The table below holds 19 elemental crystals. Its columns give the density, Debye temperature and mean nearest-neighbour distance. The values come from calculations with r2SCAN+rVV10 in VASP 6.6.1.

| crystal | structure | density (g/cm³) | elastic Debye temperature (K) | mean nearest-neighbour distance (Å) |
|---|---|---|---|---|
| Ir | fcc | 22.4 | 447 | 2.720 |
| Pt | fcc | 21.3 | 222 | 2.782 |
| W | bcc | 19.5 | 383 | 2.730 |
| Au | fcc | 18.8 | 138 | 2.906 |
| Ta | bcc | 16.7 | 260 | 2.860 |
| Rh | fcc | 12.5 | 511 | 2.683 |
| Pd | fcc | 11.9 | 263 | 2.756 |
| Mo | bcc | 10.2 | 477 | 2.727 |
| Ni | fcc | 9.3 | 521 | 2.454 |
| Ni | hcp | 9.3 | 482 | 2.438 |
| Cu | fcc | 9.3 | 379 | 2.523 |
| Pb | diamond | 8.4 | 104 | 2.984 |
| Te | Pmma | 6.6 | 116 | 3.084 |
| As | Pm-3m | 6.3 | 328 | 2.702 |
| Sn | diamond | 5.6 | 213 | 2.830 |
| C | diamond | 3.5 | 2274 | 1.542 |
| Al | hcp | 2.8 | 439 | 2.818 |
| Si | P6_3/mmc | 2.3 | 655 | 2.347 |
| Si | diamond | 2.3 | 660 | 2.352 |

The range of the Debye temperature runs from 104 K for Pb to 2274 K for C. The Debye temperature and the mean nearest-neighbour distance tend to move in opposite directions. A higher Debye temperature mostly comes with a smaller mean nearest-neighbour distance. An exception appears with Mo and Cu. Of the two, Mo has the higher Debye temperature: 477 K versus 379 K. Its mean nearest-neighbour distance, however, is larger: 2.727 Å versus 2.523 Å.